## Calculated band gap and mean nearest-neighbour distance for crystals that contain magnesium

We used Quantum ESPRESSO 7.5 with PBE+D3(BJ) to calculate the band gap and mean nearest-neighbour distance of 11 crystals that contain magnesium. The table shows what came out. Unlike the other columns, the mean atomic mass is taken from the formula and not from the calculations.

| crystal | mean atomic mass (u) | band gap (eV) | mean nearest-neighbour distance (Å) |
|---|---|---|---|
| MgZn2O3 (P-3m1) | 33.84 | 1.97 | 2.1231 |
| MgTe (rock salt) | 75.95 | 0.40 | 2.9384 |
| MgZnO2 (Pmc2_1) | 30.42 | 2.14 | 1.9711 |
| MgB2F8 (P-3m1) | 17.99 | 8.14 | 1.4573 |
| Mg3Sb2 (P-3m1) | 63.29 | 0.20 | 2.8575 |
| Mg2Pb (antifluorite) | 85.27 | 0.00 | 2.9448 |
| MgTe (NiAs type) | 75.95 | 0.80 | 2.9380 |
| MgSe2 (I4/mmm) | 60.75 | 0.00 | 2.6400 |
| MgGeO2 (P4mm) | 32.23 | 1.51 | 2.0032 |
| MgPbI2Br2 (Pmm2) | 107.52 | 2.26 | 2.7933 |
| MgZnO2 (P3m1) | 30.42 | 1.81 | 1.9794 |

When we compare the band gap with the mean nearest-neighbour distance, we see that a larger band gap usually comes with a smaller mean nearest-neighbour distance. One case that goes against this is MgTe (NiAs type) compared with MgSe2. With a band gap of 0.80 eV against 0.00 eV, MgTe (NiAs type) has the larger band gap, but its mean nearest-neighbour distance of 2.9380 Å is larger than the 2.6400 Å of MgSe2. MgPbI2Br2 and MgGeO2 also break the pattern: MgPbI2Br2 has the larger band gap (2.26 eV against 1.51 eV), yet its mean nearest-neighbour distance of 2.7933 Å is larger than the 2.0032 Å of MgGeO2.